# Survey of density of states near the Fermi level and Fermi velocity in crystals that contain cadmium

Using GPAW with rSCAN, we computed the density of states near the Fermi level and Fermi velocity for a set of 8 crystals that contain cadmium, listed in the table that follows. The crystal structures were relaxed beforehand with PBEsol. The mean atomic mass in the table is not a calculated result but follows directly from each formula.

| crystal | structure | mean atomic mass (u) | DOS within 0.2 eV of the Fermi level (states/eV per atom) | mean Fermi velocity (×10⁵ m/s) |
|---|---|---|---|---|
| ZnCd | WC type | 89 | 0.245 | 13.155 |
| CdHg | WC type | 156 | 0.304 | 12.743 |
| LiCd | Fd-3m | 60 | 0.306 | 11.036 |
| LaCdCuPd | F-43m | 105 | 0.511 | 5.718 |
| CdSnAs2 | R-3m | 95 | 0.517 | 7.762 |
| CaCd | CsCl type | 76 | 0.598 | 7.872 |
| LaGaCd | P-6m2 | 107 | 0.765 | 4.018 |
| LaCdCuAu | F-43m | 128 | 0.856 | 4.705 |

- The density of states near the Fermi level spans from 0.245 states/eV per atom for ZnCd up to 0.856 states/eV per atom for LaCdCuAu.
- Crystals with a higher Fermi velocity mostly have a lower density of states near the Fermi level, though the trend is not strict.
- An exception to this trend shows up with CaCd and LaCdCuPd. Although CaCd has the higher Fermi velocity of the two (7.872 ×10⁵ m/s against 5.718 ×10⁵ m/s), its density of states near the Fermi level is higher, at 0.598 states/eV per atom against 0.511 states/eV per atom.
- Of all the crystals, 3 contain lanthanum. Their mean density of states near the Fermi level is 0.711 states/eV per atom, against 0.394 states/eV per atom for the remaining ones.